Mean nearest-neighbour distance and formation energy for a set of crystals of space group P3

This table summarizes mean nearest-neighbour distance and formation energy of 8 crystals of space group P3, as computed at the MACE-MPA-0 level with MACE.

| crystal | mean nearest-neighbour distance (Å) | formation energy (eV/atom) |
|---|---|---|
| Zr2HfW3N6 | 2.12 | -0.78 |
| BaLi2MgAsPO8 | 1.81 | -2.49 |
| Sc3Al3Ga2B4N12 | 1.73 | -0.94 |
| K2SnBiAsS6 | 2.60 | -0.62 |
| Si3GeO8 | 1.63 | -2.67 |
| SrLi2MgAsPO8 | 1.79 | -2.49 |
| HfTiSi2O8 | 1.67 | -3.12 |
| CaLi2MgAsPO8 | 1.77 | -2.45 |

- With -0.62 eV/atom, the formation energy of K2SnBiAsS6 is the highest in the set. At the other end, HfTiSi2O8 has -3.12 eV/atom.
- Crystals with a higher formation energy tend to have a larger mean nearest-neighbour distance as well.
- For Sc3Al3Ga2B4N12 and BaLi2MgAsPO8, the trend is reversed: -0.94 eV/atom against -2.49 eV/atom in formation energy, but 1.73 Å against 1.81 Å in mean nearest-neighbour distance, so the mean nearest-neighbour distance of Sc3Al3Ga2B4N12 is smaller.
- The 5 crystals that contain oxygen have a mean formation energy of -2.64 eV/atom, the others -0.78 eV/atom.